# Calculated volume per atom and density of crystals that contain nitrogen

For 10 crystals that contain nitrogen, the volume per atom and density were calculated with LDA. The calculations were run in Quantum ESPRESSO, and the results are collected in the table.

| crystal | structure | volume per atom (Å³) | density (g/cm³) |
|---|---|---|---|
| NaAu2N | P4/mmm | 20.104 | 8.899 |
| Ga2PN | P-4m2 | 14.977 | 5.112 |
| Hf3CN | R-3 | 13.672 | 13.639 |
| ScGa2InN4 | P-42m | 12.649 | 5.829 |
| Hf3MoN4 | Imm2 | 10.708 | 13.326 |
| Al2GaN3 | P3m1 | 10.550 | 4.347 |
| HfTiN2 | P4/mmm | 10.157 | 10.397 |
| MoN | NiAs type | 9.683 | 9.428 |
| V2CN | P4/mmm | 8.394 | 6.325 |
| BN | NiAs type | 5.250 | 3.925 |

When the volume per atom and the density are compared across the table, no consistent relation is found. Densities follow from two quantities: the mean atomic mass in u and the volume per atom in Å³. The first is divided by the second, and the quotient times 1.6605 is the density in g/cm³. Hf3MoN4 and Al2GaN3 have nearly the same volume per atom (10.708 Å³ and 10.550 Å³) but clearly different density values (13.326 g/cm³ and 4.347 g/cm³). For NaAu2N, a volume per atom of 20.104 Å³ is calculated, which is the largest in the table. The smallest volume per atom is that of BN, 5.250 Å³.